### A worked example: lattice parameter c and minimum optical phonon frequency in crystals of the WC type

Each row of the table is one of 7 crystals of the WC type, and the columns give the lattice parameter c and minimum optical phonon frequency. These values were obtained by calculation with r2SCAN in VASP.

| crystal | c (Å) | min. optical phonon at Γ (cm⁻¹) |
|---|---|---|
| SnS | 3.769 | -158 |
| ZrHf | 5.095 | 93 |
| ZrAl | 4.925 | 157 |
| MnCo | 3.914 | 215 |
| HfS | 3.427 | 302 |
| ZrS | 3.463 | 305 |
| WP | 3.192 | 395 |

There is a tendency here, though not a strict law. A higher minimum optical phonon frequency generally goes with a smaller lattice parameter c. Not every pair follows this rule. ZrAl has a higher minimum optical phonon frequency than SnS (157 cm⁻¹ against -158 cm⁻¹), yet its lattice parameter c is larger: 4.925 Å against 3.769 Å. Start by finding the ends of the range. WP has the highest minimum optical phonon frequency in the table, 395 cm⁻¹, and SnS has the lowest minimum optical phonon frequency, -158 cm⁻¹. A negative number among the phonon frequencies is the usual way of writing an imaginary frequency. If you see one, you can conclude that the structure, as given, is not stable.